Values of lattice parameter c, band gap and volume per atom calculated for crystals of space group P4/mmm that contain fluorine

The table lists the lattice parameter c, band gap and volume per atom of 7 crystals of space group P4/mmm that contain fluorine, calculated with LDA in CP2K 2026.2.

| crystal | c (Å) | band gap (eV) | volume per atom (Å³) |
|---|---|---|---|
| CdSiF6 | 8.42 | 0.0 | 16.5 |
| HgSiF6 | 8.62 | 0.0 | 17.4 |
| HgGeF6 | 8.61 | 0.0 | 17.7 |
| Na2CdCl2F2 | 8.46 | 2.6 | 22.1 |
| K2CdCl2F2 | 8.67 | 3.2 | 24.0 |
| Rb2CdCl2F2 | 8.69 | 3.2 | 25.1 |
| Cs2CdCl2F2 | 8.63 | 3.2 | 26.7 |

Crystals with a larger volume per atom tend to have a larger band gap as well. Among these crystals, the volume per atom is largest for Cs2CdCl2F2 (26.7 Å³) and smallest for CdSiF6 (16.5 Å³).

Crystals that contain chlorine, 4 in number, average 24.5 Å³ in volume per atom, while the remainder average 17.2 Å³. Replacing one element by its heavier group neighbours raises the volume per atom at every step: Na2CdCl2F2 22.1 Å³, K2CdCl2F2 24.0 Å³, Rb2CdCl2F2 25.1 Å³, Cs2CdCl2F2 26.7 Å³.

LDA usually gives band gaps below the measured values. Densities from LDA are usually slightly too high, as its volumes are slightly smaller than measured. These calculations say nothing about whether each crystal can be made. Some of them exist only on paper.